### Point defects in crystals that contain zinc: calculated distance to the site's neighbours and maximum gap near the Fermi level

What follows is a table of 13 point defects in crystals that contain zinc with their distance to the site's neighbours and maximum gap near the Fermi level. None of the values is measured. All were calculated at the HSE06 level using the unnamed code.

| crystal | crystal structure | defect | mean distance to neighbours (Å) | max. gap near the Fermi level (eV) |
|---|---|---|---|---|
| ZnS | zinc blende | 12.5% Co | 2.335 | 3.2 |
| Mg2ZnSe2S | Cmc2_1 | Cu-doped, cell of 48 atoms | 2.389 | 2.2 |
| InGaZnO4 | R3m | Sb-doped, cell of 28 atoms | 2.277 | 1.7 |
| Zn3Al2Se6 | R3 | 16.7% In | 2.770 | 1.6 |
| Zn4BeTe2Se3 | Imm2 | Ga-doped, cell of 30 atoms | 2.658 | 1.5 |
| ZnAg2SiTe4 | I-4 | Ga-doped, cell of 40 atoms | 2.627 | 1.5 |
| ZnO | wurtzite | Te-doped, cell of 36 atoms | 2.324 | 1.2 |
| MgZn6Te2Se5 | R3m | Fe-doped, cell of 42 atoms | 2.629 | 1.1 |
| Ba2ZnAsN | P2_1/m | In-doped, cell of 40 atoms | 2.103 | 1.0 |
| ZnGeAs2 | I-42d | Pb-doped, cell of 40 atoms | 2.663 | 0.8 |
| Zn3N2 | Ia-3 | In-doped, cell of 40 atoms | 2.182 | 0.6 |
| Cu2ZnSnSe4 | I-4 | Ag-doped, cell of 32 atoms | 2.588 | 0.5 |
| Mg2Zn2Hg3Te7 | Cm | 14.3% Sb | 2.769 | 0.3 |

The maximum gap near the Fermi level and the distance to the site's neighbours do not appear to be connected in any evident way here. The maximum gap near the Fermi level spans from 0.3 eV for Mg2Zn2Hg3Te7 with 14.3% Sb up to 3.2 eV for ZnS with 12.5% Co.